## Crystals that contain nitrogen: mean nearest-neighbour distance and density

To get a feel for how such data can be read, we start from a table of 12 crystals that contain nitrogen. Their mean nearest-neighbour distance and density were calculated with PET-MAD-S 1.6 in UPET.

```
crystal      structure  mean nearest-neighbour distance (Å)  density (g/cm³)
Zr2TaN3         I4/mmm                                2.233             9.61
ThNCl           P4/nmm                                2.638             7.98
YScIn2N4           R3m                                2.316             6.85
ScIn5N6             Cm                                2.144             6.31
NbVCN            P-6m2                                2.040             6.02
Zr2NbSiN2           Cm                                2.130             5.97
TiNbN2            P3m1                                1.967             5.61
Y2Sc2GaN5       I4/mmm                                2.158             5.38
Al2Ga3N5         I-4m2                                1.921             5.03
Sc6GaN7           Immm                                2.207             4.71
AlInB2N4            Cm                                1.611             4.55
Ag3Te2C3SN3         Cm                                1.623             3.51
```

As a rule of thumb for this table, a larger mean nearest-neighbour distance mostly comes with a higher density, even if not every pair of crystals follows it. An exception can be found in Sc6GaN7 and NbVCN. With 2.207 Å, Sc6GaN7 has a larger mean nearest-neighbour distance than NbVCN with 2.040 Å, yet its density (4.71 g/cm³) is lower than the density of NbVCN (6.02 g/cm³). A similar mean nearest-neighbour distance does not guarantee a similar density, as Zr2TaN3 and Sc6GaN7 show. With 2.233 Å and 2.207 Å, their mean nearest-neighbour distance hardly differs, but the density is 9.61 g/cm³ and 4.71 g/cm³ respectively.

Keep in mind that this kind of calculation does not show whether all of these crystals can be made. Some of them are known only from theory.